Crystals of the Cu3Au type: lattice parameter a and Debye temperature

This entry lists 15 crystals of the Cu3Au type together with their lattice parameter a and Debye temperature, which I obtained from PBE calculations in VASP.

| crystal | a (Å) | elastic Debye temperature (K) |
|---|---|---|
| Co3Mo | 3.59 | 557.5 |
| Ni3Pd | 3.64 | 422.5 |
| NiIr3 | 3.81 | 391.0 |
| Ir3Si | 3.83 | 378.3 |
| TaRu3 | 3.90 | 419.7 |
| Pd3Ir | 3.91 | 330.2 |
| MnPt3 | 3.93 | 308.3 |
| ScPt3 | 4.01 | 315.8 |
| AlAg3 | 4.09 | 232.1 |
| Cd3Mo | 4.25 | 275.7 |
| NbCd3 | 4.31 | 283.2 |
| LiCd3 | 4.37 | 165.9 |
| Mg3In | 4.50 | 274.5 |
| ScIn3 | 4.54 | 205.8 |
| LaTl3 | 4.90 | 146.8 |

- In this set the lattice parameter a is smallest for Co3Mo (3.59 Å) and largest for LaTl3 (4.90 Å).
- On the whole, the lattice parameter a is smaller where the Debye temperature is higher.
- Compare NbCd3 with AlAg3: the first has the higher Debye temperature (283.2 K against 232.1 K) and still the larger lattice parameter a (4.31 Å against 4.09 Å).